# Results for zinc vacancies in crystals that contain sulfur: outward shift of the neighbours and maximum shift of a host atom

For 11 zinc vacancies in crystals that contain sulfur I computed the outward shift of the neighbours and maximum shift of a host atom with Stillinger-Weber in LAMMPS 22 Jul 2025. The table gives the results.

```
crystal,crystal structure,defect,mean outward shift of neighbours (Å),max. shift of a host atom (Å)
Zn2SeS,P3m1,"Zn vacancy (site 4 of 6), cell of 47 atoms",0.085,0.1
ZnHgSeS,P3m1,"Zn vacancy (next to 3 S and 1 Se), cell of 31 atoms",0.188,0.2
Zn3SeS2,P3m1,"Zn vacancy (next to 4 S), cell of 23 atoms",-0.321,0.3
Zn6SeS5,P3m1,"Zn vacancy (site 4 of 6), cell of 35 atoms",-0.327,0.3
ZnS,R3m,"Zn vacancy (site 1 of 3), cell of 23 atoms",-0.316,0.3
Zn5CdS6,P3m1,"Zn vacancy (site 3 of 5), cell of 35 atoms",-0.326,0.3
Zn2CdS3,R3,"Zn vacancy (site 2 of 2), cell of 23 atoms",-0.325,0.4
ZnHg2Te2S,Imm2,"Zn vacancy, cell of 29 atoms",-0.068,0.4
Zn3Cd2SeS4,R3m,"Zn vacancy (next to 4 S), cell of 39 atoms",-0.214,0.6
Zn2CdHgS4,P3m1,"Zn vacancy (site 1 of 2), +2.4% biaxial strain in the (0001) plane, cell of 31 atoms",-0.203,0.6
CdZnS2,P3m1,"Zn vacancy (site 2 of 2), cell of 31 atoms",-0.212,0.7
```

The outward shift of the neighbours ranges from −0.327 Å for the Zn vacancy in Zn6SeS5 to 0.188 Å for the Zn vacancy in ZnHgSeS. The maximum shift of a host atom and the outward shift of the neighbours do not appear to be related in any clear way here. Averaged over the 3 crystals that contain mercury, the outward shift of the neighbours is −0.028 Å, against −0.244 Å for the rest.